## Table of lattice parameter a, shear modulus, bulk modulus and elastic constant C44 for crystals of space group Pm-3m that contain nitrogen

The table below lists the lattice parameter a, shear modulus, bulk modulus and elastic constant C44 of 16 crystals of space group Pm-3m that contain nitrogen, calculated with PET-OMAD-S in UPET.

```
crystal   a (Å)  shear modulus (GPa)  bulk modulus (GPa)  C44 (GPa)
Ca3SbN     4.80                53.61                  60      53.68
Sc3GaN4    4.42               152.10                 195     159.80
Lu3InN     4.63                64.65                  97      62.36
TiNb3N4    4.35               146.13                 308     103.19
Sc3InN     4.41                80.62                 108      80.75
HfTi3N4    4.29               154.45                 247     115.81
Sc3ZrN4    4.48               173.04                 207     165.19
HfNb3CN3   4.42               157.49                 279     114.04
Ti4CN3     4.22               182.03                 280     155.44
ZrW3N4     4.36               114.56                 372      75.36
HfIn3N4    4.64                93.46                 184      97.50
HfNb3N4    4.41               158.35                 309     114.75
Lu3ZrN4    4.62               162.37                 216     160.84
ScTi3N4    4.26               180.52                 244     153.92
GaCd3N     4.54                14.96                  73      11.18
HfV3N4     4.21               163.49                 328     126.60
```

The largest lattice parameter a in the table belongs to Ca3SbN and the smallest lattice parameter a to HfV3N4. On the whole, the bulk modulus falls as the lattice parameter a rises: where the lattice parameter a is larger, the bulk modulus is mostly lower. HfNb3N4 and ScTi3N4 go against this tendency. The lattice parameter a is 4.41 Å for HfNb3N4 and 4.26 Å for ScTi3N4, so it is larger for HfNb3N4, but the bulk modulus of HfNb3N4 is higher: 309 GPa compared with 244 GPa. Compare Sc3InN and HfNb3CN3. Their lattice parameter a is almost equal, at 4.41 Å and 4.42 Å, while the bulk modulus is 108 GPa for Sc3InN and 279 GPa for HfNb3CN3.